This table holds calculated maximum atomic spin moment, defect formation energy and maximum shift of a host atom for 6 point defects in crystals that contain vanadium. The method is PBEsol, and the program is VASP.

| crystal | crystal structure | defect | max. spin moment of an atom (μB) | defect formation energy (eV) | max. shift of a host atom (Å) |
|---|---|---|---|---|---|
| NbVO4 | P-42_1m | H interstitial, cell of 25 atoms | 1.792 | 0.431 | 0.290 |
| HfTi2VO8 | P2/m | O interstitial, cell of 25 atoms | 0.943 | 1.344 | 0.808 |
| YV2InO8 | I-4 | V vacancy (site 2 of 2), cell of 23 atoms | 0.785 | 15.669 | 0.456 |
| YVO4 | I4_1/amd | H interstitial, cell of 37 atoms | 0.622 | 0.814 | 0.473 |
| V2ZnO6 | C2 | Zn vacancy, cell of 35 atoms | 0.194 | 6.365 | 0.586 |
| VF2 | rutile | F interstitial, +0.5% biaxial strain in the (001) plane, cell of 25 atoms | 2.673 | −3.136 | 1.134 |

By and large, the crystals with the higher defect formation energy are those with the smaller maximum atomic spin moment. Against this tendency, the defect formation energy of the O interstitial in HfTi2VO8 exceeds that of the H interstitial in YVO4 (1.344 eV against 0.814 eV), while its maximum atomic spin moment is larger: 0.943 μB against 0.622 μB. Each defect is neutral, and its energy refers to exchange of atoms with the pure elements.